**Crystals of space group Pmm2 that contain carbon: mean nearest-neighbour distance and density**

This table gives the mean nearest-neighbour distance and density of 10 crystals of space group Pmm2 that contain carbon. The values come from r2SCAN calculations run in VASP. The mean atomic mass was taken from the formula, not from the calculations.

| crystal | mean atomic mass (u) | mean nearest-neighbour distance (Å) | density (g/cm³) |
|---|---|---|---|
| Si6SnC5 | 28.9 | 1.96 | 3.96 |
| TiRuMo2CN | 61.1 | 2.06 | 8.54 |
| TaNbSiC | 78.5 | 2.37 | 8.92 |
| Ta2NbAlCN3 | 67.0 | 2.12 | 10.74 |
| HfSiC2 | 57.6 | 1.83 | 7.71 |
| GeSnPbC | 102.6 | 2.38 | 7.27 |
| MgGaP2C2 | 30.0 | 1.92 | 2.92 |
| GeSiC2 | 31.2 | 1.78 | 4.45 |
| TaSiSnC | 84.9 | 2.13 | 8.36 |
| GePb6C5 | 114.7 | 2.34 | 9.25 |

GeSnPbC has the largest mean nearest-neighbour distance, with 2.38 Å. GeSiC2 has the smallest, with 1.78 Å. In most cases, the crystal with the higher mean atomic mass also has the larger mean nearest-neighbour distance. Some pairs break this pattern. HfSiC2 and Si6SnC5 go against this tendency. HfSiC2 has the higher mean atomic mass of the two (57.6 u against 28.9 u). Yet its mean nearest-neighbour distance is smaller (1.83 Å against 1.96 Å).